# Table of degree of spin polarisation near the Fermi level and density of states near the Fermi level: crystals with the Heusler structure that contain cobalt

For 7 crystals with the Heusler structure that contain cobalt, the degree of spin polarisation near the Fermi level and density of states near the Fermi level below were computed with AM05 using Quantum ESPRESSO. Structures: relaxed with PBEsol before these calculations. Unlike the other columns, the mean atomic mass is fixed by the formula.

| crystal | degree of spin polarisation (%) | DOS within 0.2 eV of the Fermi level (states/eV per atom) | mean atomic mass (u) |
|---|---|---|---|
| CrGaCo2 | 94.1 | 1.1 | 59.90 |
| VCo2Si | 3.7 | 1.1 | 49.22 |
| GaFeCo2 | 36.7 | 0.3 | 60.86 |
| CrCo2Si | 91.7 | 0.6 | 49.49 |
| CoCu2Sn | 49.7 | 0.8 | 76.18 |
| MnGaCo2 | 65.8 | 0.6 | 60.63 |
| ZrGaCo2 | 44.6 | 0.6 | 69.70 |

CrGaCo2 has the highest degree of spin polarisation near the Fermi level in the table, 94.1 %, and VCo2Si the lowest, 3.7 %. In this table, degree of spin polarisation near the Fermi level and density of states near the Fermi level show no clear relation.